The following table covers 6 crystals that contain selenium. It shows their calculated minimum direct gaps, obtained with PBEsol+SOC in VASP 6.6.1. A different method, r2SCAN, was used to relax the structures first. The mean atomic mass is not a calculated result. It follows directly from the formula of each crystal.

```
crystal     structure  mean atomic mass (u)  minimum direct gap (eV)
CdSe         wurtzite                  95.7                      0.4
YAgSe2           P3m1                  88.7                      1.4
Al2Ag2SeS3         C2                  55.6                      1.6
Al2Au2SeS3         C2                  77.9                      2.0
Mg2TeSe         I-42d                  63.8                      2.0
Na2Al2SeS3         C2                  34.4                      3.2
```

Of all the crystals here, Na2Al2SeS3 has the largest minimum direct gap, with 3.2 eV. The smallest minimum direct gap is found for CdSe, with 0.4 eV. Compare the columns for mean atomic mass and minimum direct gap. Where the mean atomic mass is higher, the minimum direct gap is mostly smaller. Not every pair fits. Compare Al2Au2SeS3 (mean atomic mass 77.9 u, minimum direct gap 2.0 eV) with Al2Ag2SeS3 (mean atomic mass 55.6 u, minimum direct gap 1.6 eV). The mean atomic mass is higher for Al2Au2SeS3, and yet the minimum direct gap is larger. The 3 crystals that contain sulfur have a mean minimum direct gap of 2.3 eV. For the rest, the mean is 1.3 eV.